Mean nearest-neighbour distance and surface energy calculated for films with (11-20) faces that contain nitrogen

Using MACE 0.3.16 with MACE-MPA-0, we computed the mean nearest-neighbour distance and surface energy of 9 films with (11-20) faces that contain nitrogen. The results are listed in the table.

| crystal | crystal structure | film | mean nearest-neighbour distance (Å) | surface energy (J/m²) |
|---|---|---|---|---|
| In3AsPN(11-20) | P3m1 | 8.1 Å | 2.35 | 0.34 |
| CdSiN2(11-20) | R3m | 7.9 Å | 1.84 | 0.40 |
| TaWN2(11-20) | P3m1 | 4.5 Å | 1.97 | 1.27 |
| Al2GaInN4(11-20) | P3m1 | 8.1 Å | 1.91 | 1.47 |
| TaFeN2(11-20) | P-6m2 | 4.4 Å | 1.99 | 1.57 |
| ScInN2(11-20) | R-3m | 8.2 Å | 2.20 | 1.77 |
| ZrNbN2(11-20) | P-6m2 | 9.2 Å | 2.16 | 2.01 |
| Ni3N(11-20) | P6_322 | 11.5 Å | 1.85 | 2.12 |
| Sc3AlN4(11-20) | R-3m | 7.7 Å | 2.08 | 2.49 |

The mean nearest-neighbour distance and the surface energy did not appear to be related in any clear way. In3AsPN(11-20) came out with the largest mean nearest-neighbour distance, 2.35 Å, and CdSiN2(11-20) with the smallest mean nearest-neighbour distance, 1.84 Å.